**Gap between filled and empty levels and maximum atomic spin moment for a set of point defects in crystals that contain oxygen**

The entries in the table are the gap between filled and empty levels and maximum atomic spin moment of 9 point defects in crystals that contain oxygen, computed with RPBE in VASP 6.6.1. The atomic positions and cell shapes had already been relaxed with PBE before the present calculations.

```
crystal	crystal structure	defect	gap between filled and empty levels (eV)	max. spin moment of an atom (μB)
KSbO3	R-3	Sn-doped, cell of 40 atoms	0.000	0.110
Si2GeO6	C2	In-doped, cell of 36 atoms	0.042	0.168
Sc2O3	R-3c	As-doped, cell of 40 atoms	0.746	0.333
WO3	ReO3 type	N-doped, cell of 32 atoms	0.000	0.455
ScIn3O6	R3	In vacancy (site 1 of 3), cell of 29 atoms	0.000	0.459
Al3InO6	R3	16.7% N	0.419	0.518
Na2TaNbO6	R3	Nb vacancy, cell of 39 atoms	0.085	0.671
SiO2	P4_12_12	Si vacancy, cell of 23 atoms	0.753	0.768
TiO2	P4_2/mnm	Ti vacancy, cell of 47 atoms	0.000	0.790
```

If the crystals are sorted by maximum atomic spin moment, their gap between filled and empty levels shows no clear pattern. The maximum atomic spin moment ranges from 0.110 μB for Sn-doped KSbO3 to 0.790 μB for the Ti vacancy in TiO2.